Results for crystals that contain sulfur: density and volume per atom

The table below lists the density and volume per atom of 10 crystals that contain sulfur, as calculated with LDA in CP2K.

```
crystal,structure,density (g/cm³),volume per atom (Å³)
MoS2,R3m,5.3,16.83
SeS3,Im-3m,4.2,17.52
Al2Ge2Se2S3,P3m1,4.4,19.21
Zn2In2Se3S,P4/mmm,6.5,20.24
ScGeSbS4,I-4m2,4.2,20.82
Cd4Se3S,P4/mmm,7.0,21.32
Ga4Se3S,P3m1,4.9,23.01
MgHgS2,R3m,5.1,23.57
CdS,P6_3mc,4.9,24.41
Y2Te2S,R-3m,5.5,27.99
```

Within this set of crystals, the volume per atom does not depend on the density in any evident manner. The density of a crystal is its mean atomic mass divided by its volume per atom. With the mass in u and the volume in Å³, multiplying the quotient by 1.6605 gives the density in g/cm³.